Entries: 11 crystals of three elements. Columns: formation energy and density of states near the Fermi level, as calculated with rev-vdW-DF2 in Quantum ESPRESSO 7.5. Mean atomic mass comes from the formula alone, not from the calculations.

| crystal | formation energy (eV/atom) | DOS within 0.2 eV of the Fermi level (states/eV per atom) | mean atomic mass (u) |
|---|---|---|---|
| TaPtTe4 (P2/m) | -0.22 | 0.6 | 147.7 |
| AlPbTe3 (P-31m) | -0.14 | 0.7 | 123.4 |
| HfTiSe4 (P-3m1) | -1.24 | 0.2 | 90.4 |
| Li2MgPb (Heusler) | -0.28 | 0.3 | 61.3 |
| Ga2Te2Se (R3m) | -0.25 | 0.4 | 94.7 |
| Si2GeC2 (Imm2) | 0.57 | 0.2 | 30.6 |
| Al2PI (P-6m2) | -0.16 | 0.4 | 53.0 |
| Li2MgTl (Heusler) | -0.21 | 0.3 | 60.6 |
| ZrMoTe4 (P2/m) | -0.44 | 0.7 | 116.3 |
| ReTeS (P6_3mc) | -0.06 | 0.8 | 115.3 |
| TlGeTe3 (P-31m) | -0.03 | 0.5 | 132.0 |

In most cases a higher mean atomic mass comes with a higher density of states near the Fermi level. Not every pair follows this. For TaPtTe4 the mean atomic mass is 147.7 u, for ReTeS it is 115.3 u, yet the density of states near the Fermi level of TaPtTe4, at 0.6 states/eV per atom, is lower than the 0.8 states/eV per atom of ReTeS. Of the entries, 6 contain tellurium. Their density of states near the Fermi level averages 0.6 states/eV per atom, that of the others 0.3 states/eV per atom.